For 9 crystals of space group P3m1, formation energy, effective electron mass, minimum direct gap and effective hole mass were calculated with PBE in SIESTA, and the table gives the results.

```
crystal,formation energy (eV/atom),electron mass (mₑ),minimum direct gap (eV),hole mass (mₑ)
ZnBe3Hg2Te6,-0.1651,0.1,0.697,0.25
ZnHg2Pb3Te6,-0.2190,0.2,0.465,0.27
Zn5PbSe6,-0.5880,0.9,1.194,0.45
Si7SnC8,-0.0140,0.4,2.276,0.57
ScAlGaN3,-1.1746,0.5,2.076,0.66
ScB5N6,-1.0829,2.0,1.876,0.80
YGa2N3,-0.8098,0.2,1.341,1.30
YAlN2,-1.4136,0.3,2.236,1.72
Na2CuBr2Cl,-1.3575,0.3,1.513,2.38
```

- As a rule, though not in every case, the crystals with a higher formation energy have a smaller effective hole mass.
- The tendency fails for Si7SnC8 and ZnHg2Pb3Te6: formation energy -0.0140 eV/atom against -0.2190 eV/atom, effective hole mass 0.57 mₑ against 0.27 mₑ. The crystal with the higher formation energy, Si7SnC8, has the larger effective hole mass.
- The formation energy is highest for Si7SnC8 and lowest for YAlN2.
- For the 4 crystals that contain nitrogen, the formation energy averages -1.1202 eV/atom. The remaining crystals average -0.4687 eV/atom.